Listed below are 11 crystals that contain fluorine together with their formation energy and band gap, each obtained from a PBEsol calculation in GPAW 26.7.0.

| crystal | formation energy (eV/atom) | band gap (eV) |
|---|---|---|
| Fe2NClF2 (Pmmm) | −0.8813 | 0.000 |
| Sb4N3F3 (C2/m) | −0.5798 | 0.178 |
| AuAsF4 (Cmmm) | −1.2438 | 0.385 |
| CsGeI2F (P4/mmm) | −1.4175 | 0.511 |
| SrNiF6 (R-3m) | −2.4248 | 1.351 |
| MnTl4SnF12 (R-3m) | −2.1635 | 2.164 |
| CsPbF3 (cubic perovskite) | −2.4791 | 2.514 |
| TlHClF (Ima2) | −1.2778 | 2.643 |
| Mg3ZnF8 (Pmmm) | −3.2137 | 5.317 |
| CsF (rock salt) | −2.6551 | 5.371 |
| CsRbMg2F6 (P4/mmm) | −3.2294 | 7.006 |

Crystals with a higher formation energy tend, on the whole, to have a smaller band gap. An exception is TlHClF compared with SrNiF6: although the formation energy of TlHClF is higher (−1.2778 eV/atom against −2.4248 eV/atom), its band gap is larger (2.643 eV against 1.351 eV).